The table below lists the lattice parameter a and Grüneisen parameter of 15 crystals of space group I-4 that contain tellurium, as calculated with PET-OMAD-S in UPET 0.3.1.

| crystal | a (Å) | Grüneisen parameter at 300 K |
|---|---|---|
| ZnAl2Te4 | 5.9573 | 0.70 |
| GaInCu2Te4 | 6.0922 | 0.90 |
| Ga2CdTe4 | 6.0940 | 0.65 |
| LiGa2CuTe4 | 6.0974 | 0.84 |
| AlInCu2Te4 | 6.0987 | 0.91 |
| GaInCdTe4 | 6.1213 | 0.51 |
| Al2CdTe4 | 6.1324 | 0.61 |
| In2CdTe4 | 6.2317 | 0.80 |
| In2HgTe4 | 6.2359 | 0.91 |
| LiGa2AgTe4 | 6.2715 | 0.91 |
| AlGaAg2Te4 | 6.2927 | 0.73 |
| Li2AlGaTe4 | 6.3033 | 0.91 |
| In2CuAgTe4 | 6.3063 | 0.53 |
| Li2GaInTe4 | 6.3494 | 0.79 |
| LiIn2AgTe4 | 6.4225 | 1.01 |

Within this table, the Grüneisen parameter gives no clear indication of the lattice parameter a. A mean lattice parameter a of 6.3232 Å is found for the 4 crystals that contain silver, compared with 6.1558 Å for the rest.